Results for crystals with the bcc structure: shear modulus, density of states near the Fermi level and bulk modulus

We computed shear modulus, density of states near the Fermi level and bulk modulus with optB88-vdW in CP2K for 6 crystals with the bcc structure, and the table gives the results.

```json
[
  {"crystal": "Nb", "shear modulus (GPa)": 16.8, "DOS within 0.2 eV of the Fermi level (states/eV per atom)": 1.582, "bulk modulus (GPa)": 172},
  {"crystal": "Ta", "shear modulus (GPa)": 65.4, "DOS within 0.2 eV of the Fermi level (states/eV per atom)": 1.365, "bulk modulus (GPa)": 197},
  {"crystal": "K", "shear modulus (GPa)": 1.1, "DOS within 0.2 eV of the Fermi level (states/eV per atom)": 0.749, "bulk modulus (GPa)": 5},
  {"crystal": "Mo", "shear modulus (GPa)": 115.0, "DOS within 0.2 eV of the Fermi level (states/eV per atom)": 0.642, "bulk modulus (GPa)": 262},
  {"crystal": "W", "shear modulus (GPa)": 147.1, "DOS within 0.2 eV of the Fermi level (states/eV per atom)": 0.467, "bulk modulus (GPa)": 303},
  {"crystal": "Li", "shear modulus (GPa)": 5.2, "DOS within 0.2 eV of the Fermi level (states/eV per atom)": 0.463, "bulk modulus (GPa)": 14}
]
```

For these crystals, the density of states near the Fermi level does not follow the bulk modulus in any consistent way. At one end of the density of states near the Fermi level range we find Nb with 1.582 states/eV per atom, and at the other end Li with 0.463 states/eV per atom.